### Table of band gap and ionisation energy for sheets that contain tellurium

The band gap and ionisation energy given here for 19 sheets that contain tellurium are results of r2SCAN+rVV10 calculations run in VASP.

| crystal | form | band gap (eV) | ionisation energy (eV) |
|---|---|---|---|
| CdMoTeO6 | 2 layers | 3.447 | 8.3 |
| ScTeCl | single layer | 2.295 | 7.3 |
| GaTeCl | single layer | 2.689 | 6.8 |
| PtTeSe | single layer | 0.648 | 5.6 |
| ScInTe3 | 2 layers | 0.817 | 5.4 |
| SiTe2 | 2 layers | 1.349 | 5.3 |
| Bi2Sb2Te4SeS | single layer | 0.930 | 5.3 |
| PbSb2Te4 | single layer | 0.997 | 5.2 |
| Bi4Sb2Te8S | 2 layers | 0.681 | 5.2 |
| BiSb5Te6Se3 | single layer | 0.830 | 5.2 |
| MoTe4Br | 2 layers | 1.156 | 5.2 |
| Sb4Te3Se3 | single layer | 0.406 | 5.2 |
| MoTe2 | turned 180°, Te over Te | 1.173 | 5.1 |
| GeSnBi4Te8 | single layer | 0.863 | 5.1 |
| WTe2 | turned 180°, Te over a hollow | 1.154 | 4.9 |
| Sn2TeSe | 2 layers | 1.026 | 4.5 |
| Pb2TeSe | single layer | 1.175 | 4.5 |
| Ge2TeSe | 2 layers | 0.971 | 4.4 |
| SnTe | single layer | 0.930 | 4.2 |

Of all entries, CdMoTeO6 has the largest band gap (3.447 eV) and Sb4Te3Se3 the smallest band gap (0.406 eV). In this set, the band gap does not follow the ionisation energy in any clear way. The mean band gap is 1.925 eV for the 3 crystals that contain molybdenum and 1.110 eV for the others.